**Crystals of 5 elements and their calculated density and band gap**

For 13 crystals of 5 elements we calculated the density and band gap with r2SCAN+D3(BJ)-ATM in the unnamed plane-wave code, and the table collects the results.

| crystal | density (g/cm³) | band gap (eV) |
|---|---|---|
| YScTaNbO8 (P2) | 6.176 | 4.195 |
| BaSrZrHfO6 (P4_2/mmc) | 6.837 | 4.028 |
| BaSrZrHfO6 (P4/nmm) | 6.837 | 3.961 |
| K2La2ZrSn3O12 (I4mm) | 6.131 | 3.623 |
| KLiTaNbO6 (R3) | 5.581 | 3.314 |
| Cd2Bi2BrClO4 (Pm) | 7.055 | 3.286 |
| Sc3Al3Ga5BN12 (P31m) | 4.571 | 2.757 |
| MgZn3SiSnO8 (R3m) | 5.595 | 2.332 |
| CuH12C4Br2N20 (P4nc) | 2.240 | 1.248 |
| Al3GaSb2AsP (Pm) | 4.164 | 1.079 |
| Ga2CuPSeS (C222_1) | 4.784 | 0.755 |
| Al4B4As3PN4 (P-6m2) | 3.086 | 0.398 |
| Cs4GeSnI11Cl (Cm) | 4.635 | 0.147 |

The band gap and the density mostly go up together here. Where the band gap is larger, the density is usually higher too. CuH12C4Br2N20 and Cs4GeSnI11Cl go against the trend. CuH12C4Br2N20 has the larger band gap of the two (1.248 eV versus 0.147 eV), but its density of 2.240 g/cm³ is lower than the 4.635 g/cm³ we get for Cs4GeSnI11Cl.